# Ionisation energy, minimum direct gap and electron affinity for a set of films with (11-20) faces

Listed below are the ionisation energy, minimum direct gap and electron affinity of 16 films with (11-20) faces. None of the values is taken from experiment: each was calculated with PBE, with Quantum ESPRESSO 7.5 used for the runs.

\begin{tabular}{lrrrrr}
\hline
crystal & crystal structure & film & ionisation energy (eV) & minimum direct gap (eV) & electron affinity (eV) \\
\hline
BePdF6(11-20) & R-3 & 9.6 Å & 9.4 & 0.392 & 8.996 \\
AlGaAsN(11-20) & P3m1 & 7.2 Å & 5.0 & 0.514 & 4.511 \\
Hg5Te2Se2S(11-20) & R3m & 4.5 Å & 5.3 & 1.163 & 4.139 \\
InAs(11-20) & wurtzite & 6.5 Å & 5.2 & 1.141 & 4.127 \\
In5SbAsP3(11-20) & R3m & 8.7 Å & 5.0 & 0.938 & 4.035 \\
CdPb3S4(11-20) & R-3m & 10.4 Å & 4.8 & 0.805 & 4.002 \\
Cd5Te4S(11-20) & R3m & 6.9 Å & 5.4 & 1.444 & 3.946 \\
In2SbAs(11-20) & R3m & 4.5 Å & 4.9 & 1.494 & 3.706 \\
MgZnSe2(11-20) & R3m & 4.1 Å & 6.1 & 2.722 & 3.390 \\
LiBC(11-20) & P6\_3/mmc & 8.2 Å & 4.6 & 1.244 & 3.353 \\
Mg2SeS(11-20) & R3m & 6.2 Å & 5.9 & 2.734 & 3.220 \\
MgSiN2(11-20) & P3m1 & 6.2 Å & 5.0 & 1.865 & 3.117 \\
NaS(11-20) & P6\_3/mmc & 11.3 Å & 4.2 & 1.226 & 2.969 \\
Ca2Zn2SeS3(11-20) & P3m1 & 6.3 Å & 5.2 & 2.398 & 2.816 \\
LiCuHBr(11-20) & R3m & 7.5 Å & 5.1 & 2.550 & 2.578 \\
Y2O3(11-20) & P-3m1 & 3.7 Å & 4.6 & 3.056 & 1.833 \\
\hline
\end{tabular}

On the whole, a larger electron affinity is accompanied by a smaller minimum direct gap, though some exceptions occur. The trend does not hold for MgZnSe2(11-20) and NaS(11-20): although MgZnSe2(11-20) has the larger electron affinity of the two (3.390 eV against 2.969 eV), its minimum direct gap of 2.722 eV is larger than the 1.226 eV of NaS(11-20). For the 3 crystals that contain magnesium, the minimum direct gap averages 2.440 eV. The remaining crystals average 1.413 eV.